This entry collects the density and mean nearest-neighbour distance of 8 crystals that contain tantalum. The values are results of BLYP calculations performed with Quantum ESPRESSO. The values of mean atomic mass are taken from the formula of each crystal and were not calculated.

| crystal | structure | density (g/cm³) | mean nearest-neighbour distance (Å) | mean atomic mass (u) |
|---|---|---|---|---|
| TaN | WC type | 14.312 | 2.262 | 97 |
| Ta2CN | P-6m2 | 13.843 | 2.272 | 97 |
| TaC | P6_3/mmc | 11.779 | 2.164 | 96 |
| TaC | WC type | 13.330 | 2.301 | 96 |
| Ta3NbC4 | Cmmm | 12.226 | 2.256 | 85 |
| TiTa3C4 | Cmmm | 11.692 | 2.242 | 80 |
| Ta3AlC4 | Cmmm | 11.425 | 2.226 | 77 |
| TaMoN2 | P6_3/mmc | 11.570 | 2.229 | 76 |

The mean nearest-neighbour distance ranges from 2.164 Å for TaC (P6_3/mmc) to 2.301 Å for TaC (WC type). Crystals with a larger mean nearest-neighbour distance tend, on the whole, to have a higher density as well. The tendency does not hold for TaC (WC type) and TaN. With a mean nearest-neighbour distance of 2.301 Å, TaC (WC type) lies above TaN at 2.262 Å, yet the density of TaC (WC type) is lower, with 13.330 g/cm³ against 14.312 g/cm³.